This table covers 13 crystals of space group Cmc2_1. Its columns give the maximum zone-centre phonon frequency without LO shift, volume per atom and formation energy. The numbers come from SevenNet-l3i5 calculations run in SevenNet.

\begin{tabular}{lrrr}
\hline
crystal & max. phonon at Γ, no LO shift (cm⁻¹) & volume per atom (Å³) & formation energy (eV/atom) \\
\hline
Cu2SiO3 & 1021.37 & 12.6 & -1.45 \\
B2SbN3 & 996.91 & 9.9 & -0.37 \\
SiAs2O5 & 964.92 & 14.2 & -1.70 \\
Ca2Nb2O7 & 853.96 & 13.6 & -2.83 \\
Si2As2O & 786.53 & 20.1 & -0.64 \\
LaSbO4 & 707.24 & 14.0 & -2.35 \\
Ga4CO4 & 693.17 & 14.2 & -1.33 \\
CuGeO2 & 537.15 & 12.3 & -0.74 \\
Ag2SiSe3 & 437.33 & 25.4 & -0.27 \\
BaSrCuP2 & 265.28 & 27.3 & -0.80 \\
BaSrHgP2 & 254.40 & 29.1 & -0.87 \\
BaSrZnP2 & 252.63 & 27.4 & -0.96 \\
BaSrCdP2 & 238.26 & 29.1 & -0.93 \\
\hline
\end{tabular}

There is a tendency in the table. Crystals with a higher maximum zone-centre phonon frequency without LO shift generally show a smaller volume per atom. It holds for most crystals, but not necessarily for all. The trend has exceptions, and SiAs2O5 and CuGeO2 are one example. SiAs2O5 has a higher maximum zone-centre phonon frequency without LO shift than CuGeO2 (964.92 cm⁻¹ versus 537.15 cm⁻¹). Still, the volume per atom of SiAs2O5 is larger (14.2 Å³ versus 12.3 Å³).